Here we look at 13 crystals of four elements. For each one, r2SCAN calculations in VASP gave the mean nearest-neighbour distance, formation energy and effective electron mass shown in the table.

| crystal | structure | mean nearest-neighbour distance (Å) | formation energy (eV/atom) | electron mass (mₑ) |
|---|---|---|---|---|
| Al5GaSb2P4 | Cm | 2.42 | -0.488 | 0.353 |
| MgCu2GeSe4 | I-42m | 2.43 | -0.587 | 0.093 |
| CsSnIBr2 | P4/mmm | 3.21 | -1.362 | 0.087 |
| NaTaSO2 | P4/mmm | 2.23 | -2.287 | 0.311 |
| Bi4PIO4 | C2/m | 2.41 | -0.912 | 0.192 |
| TiSi2SnO8 | Pmmm | 1.85 | -2.575 | 1.033 |
| BaSr2Ti3O9 | P4/mmm | 2.12 | -3.480 | 0.618 |
| Ca2Mg4Bi3P | P3m1 | 2.87 | -0.766 | 0.468 |
| BaCaTi2O6 | Fm-3m | 2.13 | -3.419 | 0.614 |
| TiCu4GeS6 | Cm | 2.26 | -0.663 | 0.651 |
| Li4SiGeS6 | P1 | 2.22 | -1.141 | 1.302 |
| ZnGa4As4S | R3m | 2.41 | -0.541 | 0.072 |
| AlCdAgTe3 | Cm | 2.68 | -0.461 | 0.125 |

Compare the mean nearest-neighbour distance and formation energy columns: a larger mean nearest-neighbour distance tends to go with a higher formation energy. One pair that goes against it is CsSnIBr2 (mean nearest-neighbour distance 3.21 Å, formation energy -1.362 eV/atom) and ZnGa4As4S (mean nearest-neighbour distance 2.41 Å, formation energy -0.541 eV/atom). CsSnIBr2 has the larger mean nearest-neighbour distance, yet its formation energy is lower. Compare NaTaSO2 and TiCu4GeS6: the mean nearest-neighbour distance is almost equal (2.23 Å against 2.26 Å), while the formation energy is -2.287 eV/atom against -0.663 eV/atom. Among these crystals, BaSr2Ti3O9 has the lowest formation energy (-3.480 eV/atom) and AlCdAgTe3 the highest (-0.461 eV/atom).